Comparing formation energy, lattice parameter b, band gap and lattice parameter a across crystals of space group Cm

The table below lists the formation energy, lattice parameter b, band gap and lattice parameter a of 10 crystals of space group Cm, and every value in it was calculated with revPBE+D3 in SIESTA.

```
crystal        formation energy (eV/atom)  b (Å)  band gap (eV)  a (Å)
ZnBe2CdSe4                        −0.6194  3.829          2.213  12.75
ZnBe2CdTe3Se                      −0.3221  4.102          1.929  13.47
AlInO3                            −2.1033  3.143          1.872  12.14
Al2SbP                            −0.3737  4.123          0.876  13.62
Al4Sb2AsP                         −0.3456  4.167          1.001  13.78
ZnBe2CdTe2Se2                     −0.3928  3.998          1.637  13.60
Al2SbAs                           −0.3212  4.211          1.135  13.93
Al3GaO6                           −2.6822  2.943          3.650  11.99
AlGa3O6                           −2.1090  3.024          2.474  12.26
ZnBe2CdTeSe3                      −0.5185  3.937          2.018  13.17
```

- As a rule of thumb for this table, a larger lattice parameter a mostly comes with a larger lattice parameter b, even if not every pair of crystals follows it.
- We should not expect the rule to hold for every pair. For ZnBe2CdTe2Se2 and ZnBe2CdTe3Se, the lattice parameter a values are 13.60 Å and 13.47 Å, so ZnBe2CdTe2Se2 has the larger one, but the lattice parameter b values are 3.998 Å and 4.102 Å, and the lattice parameter b of ZnBe2CdTe2Se2 is smaller.
- Among the crystals listed, 3 contain oxygen. Their lattice parameter a averages 12.13 Å, compared with 13.47 Å for the others.